The table lists the net spin moment per atom and density of states near the Fermi level of 18 films that contain cobalt, calculated with r2SCAN in VASP 6.6.1. We use crystal structures that PBE relaxed beforehand.

| crystal | crystal structure | film | net moment per atom (μB) | DOS within 0.2 eV of the Fermi level (states/eV per atom) |
|---|---|---|---|---|
| MnCo3(110) | Pmmm | 6.1 Å | 2.3 | 0.8 |
| Fe3Co2Pt(110) | P4/mmm | 7.8 Å | 2.2 | 0.6 |
| Fe3CoNi2(010) | C2/m | 5.4 Å | 2.1 | 0.8 |
| Co5Ru(001) | P2/m | 18.6 Å | 1.7 | 0.8 |
| FeCoNi2(110) | Pmm2 | 8.1 Å | 1.5 | 0.9 |
| CoNiPd(11-20) | P3m1 | 3.9 Å | 1.1 | 0.9 |
| CoNiPt2(110) | Pmmm | 8.7 Å | 0.9 | 0.9 |
| CoNiCu(110) | I4mm | 5.3 Å | 0.9 | 1.0 |
| Al2Co3Ge(100) | – | 8 Å, Ge at the surface | 0.7 | 0.6 |
| SrCo2As2(101) | I4/mmm | 3.8 Å | 0.7 | 0.6 |
| AlCoAg(11-20) | P3m1 | 4.2 Å | 0.6 | 0.6 |
| Al2CoPtRu2(110) | P4mm | 6.2 Å | 0.6 | 0.6 |
| CaCo2As2(101) | I4/mmm | 7.5 Å | 0.4 | 0.7 |
| Co2Ir4P3(111) | – | 10 Å, Co at the surface | 0.4 | 0.6 |
| CoSe2(001) | Pa-3 | 11.7 Å | 0.3 | 0.2 |
| CoRuSi2(100) | P2_1 | 4.6 Å | 0.3 | 0.6 |
| Co2PtRuSi4(100) | – | 9 Å, Pt at the surface | 0.2 | 0.4 |
| ZrTiCoSi2(100) | I-4m2 | 7.6 Å | 0.2 | 0.6 |

When we move to crystals whose density of states near the Fermi level is higher, the net spin moment per atom mostly becomes larger too. The tendency does not hold for CoNiPt2(110) and Fe3Co2Pt(110). Although CoNiPt2(110) has a higher density of states near the Fermi level (0.9 states/eV per atom against 0.6 states/eV per atom), its net spin moment per atom is smaller than that of Fe3Co2Pt(110) (0.9 μB against 2.2 μB). The mean net spin moment per atom is 1.9 μB among the 3 crystals that contain iron, compared with 0.8 μB among the others.